Calculations with SevenNet-l3i5+D3(BJ) in SevenNet gave the volumes per atom of 14 crystals that contain carbon, which are collected in this table. Unlike the other columns, the mean atomic mass followed directly from the chemical formula.

```
crystal               mean atomic mass (u)  volume per atom (Å³)
TeCO (R3m)                           51.87                  26.5
AgCSN (P2_1/m)                       41.49                  18.3
Sn3CO8 (R3m)                         41.34                  23.0
SeCO (R3m)                           35.66                  26.5
KCdCO3F (P-6m2)                      32.93                  14.3
SrCO3 (R-3c)                         29.53                  14.5
TiSiC2 (P6_3mc)                      24.99                  11.7
SnC3O8 (C2)                          23.56                   9.7
CSO (R3m)                            20.02                  21.0
Mg2SiCO6 (R32)                       18.47                  10.1
TiC3O8 (C2)                          17.66                   9.1
SiC3O8 (C2)                          16.01                   8.9
H8C16S3 (P2_12_12_1)                 10.98                  10.6
H6C8O (P2_1)                          7.88                   9.8
```

- The mean atomic mass tended to follow the volume per atom. Crystals whose volume per atom was larger generally showed a higher mean atomic mass.
- CSO and KCdCO3F went against this. With a volume per atom of 21.0 Å³, CSO exceeded KCdCO3F, at 14.3 Å³, yet the mean atomic mass of CSO was 20.02 u and thus lower than the 32.93 u of KCdCO3F.
- Averaged over the 3 crystals that contain silicon, the volume per atom was 10.2 Å³. For the rest it was 16.7 Å³.

Calculations of this kind did not show whether all of these crystals can be made, and some of them exist only on paper.